Crystals of space group R3c that contain sulfur: band gap and formation energy

The calculations cover 11 crystals of space group R3c that contain sulfur. They were run with PBEsol in Quantum ESPRESSO. The table collects the resulting band gap and formation energy. Mean atomic mass needs no calculation of the crystal. The formula fixes it.

```
crystal  band gap (eV)  formation energy (eV/atom)  mean atomic mass (u)
Ag3SbS3          0.401                     -0.1315                 77.36
LiTaS3           0.543                     -1.0130                 56.81
NaTaS3           0.789                     -0.9637                 60.02
Ag3AsS3          0.795                     -0.0924                 70.67
Cu3AsS3          0.856                     -0.1751                 51.68
Au3AsS3          1.122                     -0.0530                108.86
AlInS3           1.584                     -0.8266                 47.60
Na3AsS3          2.094                     -0.8495                 34.30
Li3SbS3          2.388                     -0.9676                 34.11
Na3SbS3          2.404                     -0.8788                 40.99
K3SbS3           2.564                     -0.9792                 47.89
```

A higher mean atomic mass usually means a smaller band gap in this table. The link is a tendency, not an exact one. Au3AsS3 and LiTaS3 do not fit the tendency. Au3AsS3 has a higher mean atomic mass (108.86 u, against 56.81 u for LiTaS3). Its band gap is larger all the same (1.122 eV, against 0.543 eV). K3SbS3 has the largest band gap here, 2.564 eV. Ag3SbS3 has the smallest, 0.401 eV.